Below are the band gap and effective electron mass of 7 crystals of space group Pm. They were calculated with WC. The program was SIESTA 5.4.2. The mean atomic mass is not a result of the calculations. It follows from the formula of each crystal.

\begin{tabular}{lrrr}
\hline
crystal & band gap (eV) & electron mass (mₑ) & mean atomic mass (u) \\
\hline
Si3Ge3N8 & 3.12 & 0.425 & 30 \\
Ca4Cl5F3 & 4.82 & 1.116 & 33 \\
MgZnCd2O4 & 0.55 & 0.131 & 47 \\
Ge3Sn3N8 & 0.51 & 0.165 & 49 \\
BaPbC2S2N2Cl2 & 2.67 & 0.808 & 53 \\
Hf3Ge3N8 & 1.31 & 0.437 & 62 \\
Zr2SnPb3O9 & 2.44 & 0.611 & 71 \\
\hline
\end{tabular}

No crystal in the table has a band gap above that of Ca4Cl5F3, which is 4.82 eV. None has a band gap below that of Ge3Sn3N8, which is 0.51 eV. Crystals with a larger effective electron mass mostly have a larger band gap as well. Zr2SnPb3O9 and Si3Ge3N8 go against this tendency. The effective electron mass of Zr2SnPb3O9 is larger, at 0.611 mₑ against 0.425 mₑ. Yet its band gap is smaller, at 2.44 eV against 3.12 eV. Band gaps calculated with WC are usually smaller than measured ones. A calculated result does not prove that a crystal can be made. Some of these crystals exist only on paper.